## Values of elastic constant C44, lattice parameter a and transverse speed of sound in a set of crystals with the half-Heusler structure

We calculated the elastic constant C44, lattice parameter a and transverse speed of sound of 11 crystals with the half-Heusler structure with PET-OMAD-S, using UPET, and list them in the following table.

| crystal | C44 (GPa) | a (Å) | transverse speed of sound (km/s) |
|---|---|---|---|
| NaSrP | 10 | 6.9882 | 2.180 |
| LiTlGe | 25 | 6.4174 | 1.721 |
| MgZnSn | 25 | 6.3420 | 2.003 |
| LiZnSb | 31 | 6.2953 | 2.210 |
| LiInSi | 38 | 6.2062 | 2.837 |
| LiMgP | 41 | 5.9687 | 4.591 |
| ScAuSn | 55 | 6.4150 | 2.191 |
| LiZnP | 60 | 5.6709 | 3.792 |
| TiPtSn | 63 | 6.1525 | 2.309 |
| TiCoSb | 64 | 5.8181 | 3.053 |
| HfInAu | 66 | 6.3881 | 2.125 |

In most cases, the larger the lattice parameter a, the lower the transverse speed of sound. The trend does not hold for NaSrP and MgZnSn, among others: NaSrP has the larger lattice parameter a of the two (6.9882 Å against 6.3420 Å) but a higher transverse speed of sound (2.180 km/s against 2.003 km/s). Values of transverse speed of sound range from 1.721 km/s for LiTlGe to 4.591 km/s for LiMgP.